Crystals that contain rhodium: density and elastic constant C11

We calculated the density and elastic constant C11 of 17 crystals that contain rhodium. The method was PBEsol. The program was VASP 6.6.1. The results are collected in the table below. The mean atomic mass is not a calculated result. It follows directly from the chemical formula.

| crystal | density (g/cm³) | C11 (GPa) | mean atomic mass (u) |
|---|---|---|---|
| K2NaRhF6 (Fm-3m) | 3.6 | 105 | 32 |
| LiSc2Rh (Heusler) | 4.9 | 148 | 50 |
| KRh2P2 (I4/mmm) | 5.2 | 165 | 61 |
| Al3Rh (P-6m2) | 5.0 | 171 | 46 |
| RhPb (P6/mmm) | 12.5 | 216 | 155 |
| HfRhAs (half-Heusler) | 10.9 | 231 | 119 |
| Ti2NiRh (P4/mmm) | 7.8 | 253 | 64 |
| Al3NiRhIr (P4mm) | 9.4 | 308 | 72 |
| YRh3C (Pm-3m) | 9.7 | 349 | 82 |
| TaAlRhRu (P4mm) | 11.9 | 351 | 103 |
| Al2RhRu (Heusler) | 8.2 | 390 | 64 |
| V6CoRh (Pm-3) | 7.7 | 436 | 58 |
| CuRh3 (P-6m2) | 11.8 | 440 | 93 |
| VRh3 (Cu3Au type) | 11.3 | 462 | 90 |
| Rh7W (Fm-3m) | 13.7 | 484 | 113 |
| Rh5Mo (P-62m) | 12.3 | 507 | 102 |
| RhW (P4/mmm) | 16.5 | 654 | 143 |

Which crystal has the highest elastic constant C11? The answer is RhW, with 654 GPa. The lowest elastic constant C11 is found for K2NaRhF6, with 105 GPa. Now compare the elastic constant C11 with the density. Crystals with a higher elastic constant C11 mostly have a higher density as well. This is a tendency, not a strict rule. Here is one exception. The elastic constant C11 of V6CoRh is 436 GPa, and that of RhPb is 216 GPa. So V6CoRh has the higher elastic constant C11. But the density of V6CoRh is lower: 7.7 g/cm³, compared with 12.5 g/cm³ for RhPb.